## Survey of crystals of the CdI2 type: mean nearest-neighbour distance, density and lattice parameter c

The table lists the mean nearest-neighbour distance, density and lattice parameter c of 7 crystals of the CdI2 type, all calculated with MACE-MPA-0 in MACE.

```
crystal  mean nearest-neighbour distance (Å)  density (g/cm³)  c (Å)
Al2Ga                                  2.864              4.0   6.99
Al2Co                                  2.435              4.6   5.97
Ta2Si                                  2.523             12.8   5.51
Ni2Pt                                  2.528             13.4   6.27
Ta2Ge                                  2.599             13.5   5.66
Ta2B                                   2.259             14.1   4.99
Ta2C                                   2.194             15.0   4.89
```

The mean nearest-neighbour distance and the lattice parameter c tend to rise together: a larger mean nearest-neighbour distance usually comes with a larger lattice parameter c. The tendency does not hold for Ta2Si and Al2Co. The mean nearest-neighbour distance of Ta2Si is larger (2.523 Å against 2.435 Å), but its lattice parameter c is smaller (5.51 Å against 5.97 Å). The lattice parameter c ranges from 4.89 Å for Ta2C to 6.99 Å for Al2Ga. In the series Ta2C 4.89 Å, Ta2Si 5.51 Å, Ta2Ge 5.66 Å, only one element changes, moving down its group, and each step raises the lattice parameter c.